The table below lists the change in volume per atom, distance to the site's neighbours and maximum gap near the Fermi level of 13 chlorine-doped crystals, all calculated with PBEsol in the unnamed plane-wave code.

\begin{tabular}{lrrrrr}
\hline
crystal & crystal structure & defect & change in volume (\%) & mean distance to neighbours (Å) & max. gap near the Fermi level (eV) \\
\hline
PbSbS2Br & C2/m & Cl-doped, cell of 30 atoms & 1.76 & 2.957 & 0.97 \\
KLuS2 & C2/m & Cl-doped, −1.5\% biaxial strain in the (10-10) plane, cell of 36 atoms & -0.26 & 2.820 & 2.07 \\
Ga2TeS2 & I4\_1md & Cl-doped, cell of 30 atoms & 0.85 & 2.752 & 1.14 \\
MgSe & zinc blende & Cl-doped, cell of 54 atoms & -0.11 & 2.677 & 2.40 \\
AlAs & zinc blende & Cl-doped, cell of 54 atoms & 0.18 & 2.642 & 1.18 \\
Zn5HgSeS5 & P3m1 & Cl-doped, cell of 48 atoms & 1.43 & 2.553 & 0.62 \\
ZnGa2S4 & I-4 & Cl-doped, cell of 35 atoms & 1.99 & 2.507 & 1.79 \\
KNbO3 & Amm2 & Cl-doped, cell of 40 atoms & 2.90 & 2.479 & 1.60 \\
Al2Ga2GeO8 & C2/m & Cl-doped, cell of 26 atoms & 4.36 & 2.476 & 2.45 \\
KNaTa2O6 & P4/mmm & Cl-doped, cell of 40 atoms & 2.08 & 2.394 & 2.30 \\
TiSiO4 & P2 & Cl-doped, cell of 36 atoms & 2.35 & 2.335 & 3.35 \\
SiGeO4 & C2 & Cl-doped, cell of 36 atoms & 4.29 & 2.215 & 3.91 \\
Cr2O3 & R-3c & Cl-doped, cell of 40 atoms & 2.70 & 2.207 & 1.21 \\
\hline
\end{tabular}

No crystal in the table exceeds Cl-doped PbSbS2Br in distance to the site's neighbours, which reaches 2.957 Å there, and none falls below Cl-doped Cr2O3, at 2.207 Å. There is an inverse tendency here: a larger distance to the site's neighbours usually comes with a smaller change in volume per atom.

Cl-doped PbSbS2Br does not fit this tendency: its distance to the site's neighbours is larger than that of Cl-doped MgSe (2.957 Å against 2.677 Å), yet its change in volume per atom is larger (1.76 % against -0.11 %). Among the crystals, 6 contain oxygen. Their mean distance to the site's neighbours is 2.351 Å, whereas that of the others is 2.701 Å.